## Crystals of four elements: minimum direct gap and refractive index

This table lists the minimum direct gap and refractive index of 9 crystals of four elements. All values were calculated with PBEsol in the unnamed plane-wave code.

```
crystal,structure,minimum direct gap (eV),long-wavelength refractive index
Sc3AlInN5,Cm,1.425,3.01
Sc3AlIn2N6,P31m,1.924,2.57
Mg2GeSnO6,C2/m,2.345,2.04
Ba2ZrTiO6,Fm-3m,2.387,2.38
ZrGePb2O6,Amm2,2.400,2.44
Ba2TaBiO6,R-3,2.488,2.38
ZnH4SN2,P2_1,3.067,2.03
Si2GeSnO8,P1,3.186,1.66
Li2MgZrO4,I-4m2,3.276,2.01
```

- Of the crystals listed, Sc3AlInN5 has the highest refractive index (3.01) and Si2GeSnO8 the lowest (1.66).
- Across the table, a larger minimum direct gap tends to go with a lower refractive index.
- ZrGePb2O6 and Mg2GeSnO6 go against this tendency. ZrGePb2O6 has the larger minimum direct gap of the two (2.400 eV against 2.345 eV), yet its refractive index (2.44) is higher than that of Mg2GeSnO6 (2.04).
- Averaging the refractive index over the 3 crystals that contain nitrogen gives 2.54. The same average over the other crystals gives 2.15.